# Computed band gaps of selected crystals that contain indium

For 11 crystals that contain indium, the band gaps were calculated with PBE+D3(BJ) using GPAW 26.7.0, and the results are collected in the table below. Each crystal structure was first relaxed with PBE, and the calculations were then performed on the relaxed structures. Unlike the other columns, the mean atomic mass was not calculated. It is fixed by the formula of each crystal.

```
crystal            mean atomic mass (u)  band gap (eV)
Na2In3Pb3 (Pmmm)                  126.5           0.00
AlInS3 (R3c)                       47.6           1.38
In2AsP (P-4m2)                     83.9           0.00
Al2Ga3InN6 (P3m1)                  38.5           1.07
GaIn3As2N2 (Cmm2)                  74.0           0.00
Al3InSb4 (Pmm2)                    85.4           0.72
AlInCdO4 (Imma)                    45.5           1.39
AlGaInP3 (Imm2)                    50.7           1.41
AlIn3Sb3As (Pm)                   101.5           0.00
AlGa2InO6 (R3)                     37.7           2.28
KInCuS3 (Imm2)                     52.3           0.00
```

Averaged over the 7 crystals that contain aluminium, the band gap is 1.18 eV. The remaining crystals average 0.00 eV. If the crystals are compared in pairs, the one with the higher mean atomic mass usually has the smaller band gap. Al3InSb4 and KInCuS3 go against this tendency. The mean atomic mass is higher for Al3InSb4 (85.4 u) than for KInCuS3 (52.3 u), whereas the band gap of Al3InSb4, 0.72 eV, is larger than that of KInCuS3, 0.00 eV.